The maximum gap near the Fermi level, distance to the site's neighbours and substitution energy of point defects in crystals that contain titanium

I ran r2SCAN+D3(BJ) calculations in the unnamed plane-wave code for 11 point defects in crystals that contain titanium, and the table below gives the maximum gap near the Fermi level, distance to the site's neighbours and substitution energy that came out of them.

| crystal | crystal structure | defect | max. gap near the Fermi level (eV) | mean distance to neighbours (Å) | substitution energy (eV) |
|---|---|---|---|---|---|
| TiS2 | CdI2 type | Hf-doped, cell of 27 atoms | 0.246 | 2.50 | -0.717 |
| ZrTiSe2S2 | P3m1 | Br-doped, cell of 24 atoms | 0.302 | 2.71 | -0.196 |
| SrCaTi2O6 | I-42m | Ba-doped, cell of 40 atoms | 2.587 | 2.78 | 0.599 |
| CaTiO3 | Pnma | Ta-doped, cell of 40 atoms | 2.986 | 1.97 | 0.895 |
| Sr2TiO4 | I4/mmm | Ta-doped, cell of 63 atoms | 2.580 | 1.97 | 0.941 |
| HfTiO4 | I-4m2 | Nb-doped, cell of 30 atoms | 2.957 | 2.00 | 1.501 |
| TiPBr | P3m1 | C-doped, cell of 27 atoms | 1.271 | 1.95 | 2.485 |
| Ti4Bi2O11 | C2/m | Se-doped, cell of 34 atoms | 2.338 | 2.49 | 5.266 |
| SrTiO3 | I4/mcm | N-doped, cell of 40 atoms | 1.643 | 1.95 | 5.583 |
| TiAl2O5 | Cmcm | Sn-doped, cell of 48 atoms | 3.481 | 2.03 | 5.798 |
| TiO2 | I4_1/amd | Cu-doped, cell of 54 atoms | 1.621 | 1.92 | 10.543 |

Cu-doped TiO2 comes out with the highest substitution energy in the table (10.543 eV), and Hf-doped TiS2 with the lowest substitution energy (-0.717 eV). The substitution energy and the distance to the site's neighbours broadly run against each other here, so that a higher substitution energy usually comes with a smaller distance to the site's neighbours.

Not every pair fits, though. Se-doped Ti4Bi2O11 has a substitution energy of 5.266 eV and Ta-doped CaTiO3 one of 0.895 eV, so Se-doped Ti4Bi2O11 is the one with the higher substitution energy, and still its distance to the site's neighbours of 2.49 Å is larger than the 1.97 Å of Ta-doped CaTiO3. I also found Sn-doped TiAl2O5 and C-doped TiPBr running the other way. The substitution energy of Sn-doped TiAl2O5 is higher than that of C-doped TiPBr, 5.798 eV versus 2.485 eV, and yet the distance to the site's neighbours of Sn-doped TiAl2O5 is larger, at 2.03 Å versus 1.95 Å. Among the crystals that contain oxygen, of which there are 8, the mean substitution energy comes to 3.891 eV. The other crystals have a mean of 0.524 eV.

These are neutral defects, and their energies assume the atoms are exchanged with the pure elements.